## The ionisation energy and band gap of films that contain indium

We calculated the ionisation energy and band gap of 10 films that contain indium with revPBE+D3(BJ), using CP2K, and collect the results here. Structure relaxation had been done separately, with PBE.

```
crystal	crystal structure	film	ionisation energy (eV)	band gap (eV)
GaInCu2O4(11-20)	P-3m1	8.0 Å	4.51	0.2
GaInAsN(11-20)	P3m1	5.6 Å	4.69	0.3
GaIn4Sb3As2(11-20)	R3m	6.8 Å	4.70	0.5
InAlN2(11-20)	P3m1	5.0 Å	5.03	0.7
InAs(110)	zinc blende	4.4 Å	5.08	1.6
In5AsP4(100)	I-4m2	4.2 Å	5.23	1.8
InN(11-20)	wurtzite	7.1 Å	5.26	0.6
AlGaInP3(010)	Cm	8.0 Å	5.52	1.5
Al2GaIn2P5(11-20)	R3m	6.0 Å	5.56	0.7
GaInO3(100)	C2/m	6.5 Å	6.70	1.9
```

There is a tendency for the ionisation energy and the band gap to rise together, so a higher ionisation energy usually comes with a larger band gap. Compare Al2GaIn2P5(11-20) and In5AsP4(100). The ionisation energy is higher for Al2GaIn2P5(11-20) (5.56 eV against 5.23 eV), but the band gap of Al2GaIn2P5(11-20) is smaller (0.7 eV against 1.8 eV), contrary to the trend. In this table, GaInO3(100) has the largest band gap, at 1.9 eV, and GaInCu2O4(11-20) the smallest, at 0.2 eV. The crystals In5AsP4(100) and InN(11-20) have nearly the same ionisation energy, 5.23 eV and 5.26 eV, but clearly different values of band gap, 1.8 eV and 0.6 eV.